For 12 crystals of three elements, the table gives the elastic constant C33, bulk modulus, shear modulus and maximum zone-centre phonon frequency without LO shift as calculated with MACE-MPA-0 in MACE.

| crystal | structure | C33 (GPa) | bulk modulus (GPa) | shear modulus (GPa) | max. phonon at Γ, no LO shift (cm⁻¹) |
|---|---|---|---|---|---|
| Tl3ICl2 | P-6m2 | 32.8 | 18.06 | 4.30 | 176 |
| Zn2TeSe | R-3m | 100.0 | 58.60 | 27.90 | 152 |
| In3AsP2 | I-4m2 | 86.8 | 63.88 | 26.14 | 313 |
| Ge3Sn5C4 | P3m1 | 83.1 | 65.56 | 11.91 | 924 |
| La2AsO2 | I4/mmm | 117.3 | 95.97 | 36.32 | 451 |
| In2Ni3Au | P6/mmm | 193.7 | 102.87 | 39.53 | 222 |
| Ni3Cu3Sb2 | P-4m2 | 188.9 | 130.59 | 44.72 | 195 |
| VPd4Ge | P-6m2 | 236.6 | 151.03 | 28.40 | 193 |
| ZnCuO2 | P4/mmm | 192.2 | 180.58 | 38.70 | 379 |
| NbVN2 | P321 | 483.0 | 275.03 | 79.45 | 656 |
| Hf3Nb2C5 | R-3m | 533.8 | 294.83 | 192.39 | 687 |
| Ta2NbN3 | P-6m2 | 777.7 | 402.88 | 171.37 | 549 |

In most cases, a crystal with a higher elastic constant C33 also has a higher bulk modulus. Compare Zn2TeSe with Ge3Sn5C4. The elastic constant C33 of Zn2TeSe is higher (100.0 GPa against 83.1 GPa), while its bulk modulus is lower (58.60 GPa against 65.56 GPa). Averaged over the 3 crystals that contain niobium, the elastic constant C33 is 598.2 GPa, compared with 136.8 GPa for the rest.